In this section we look at 9 crystals of space group P-31m, whose density, volume per atom and isotopically pure lattice thermal conductivity at 300 K were calculated with PET-OMat-S in UPET 0.3.1 and are given in the table below.

| crystal | density (g/cm³) | volume per atom (Å³) | lattice thermal conductivity at 300 K, single isotopes (W/(m K)) |
|---|---|---|---|
| SrBi2O6 | 6.6 | 16.780 | 4.60 |
| CdSb2O6 | 6.2 | 13.454 | 6.98 |
| CdAs2O6 | 5.7 | 11.639 | 8.90 |
| SrSb2O6 | 5.2 | 15.066 | 8.24 |
| CaSb2O6 | 5.0 | 13.892 | 10.19 |
| PbSb2O6 | 6.6 | 15.280 | 4.68 |
| HgAs2O6 | 6.8 | 12.081 | 6.44 |
| CdP2O6 | 4.9 | 10.098 | 14.25 |
| CaAs2O6 | 4.4 | 11.992 | 12.39 |

On the whole, crystals with a higher density tend to have a lower isotopically pure lattice thermal conductivity at 300 K, although the trend is not without exceptions. HgAs2O6 is one case that doesn't fit. Its density of 6.8 g/cm³ is higher than the 6.6 g/cm³ of SrBi2O6. Its isotopically pure lattice thermal conductivity at 300 K of 6.44 W/(m K) is higher than the 4.60 W/(m K) of SrBi2O6. In the table, HgAs2O6 has the highest density and CaAs2O6 the lowest, with values of 6.8 g/cm³ and 4.4 g/cm³ respectively. Along CdP2O6 4.9 g/cm³, CdAs2O6 5.7 g/cm³, CdSb2O6 6.2 g/cm³, where only one element changes and it descends its group, the density increases at every step.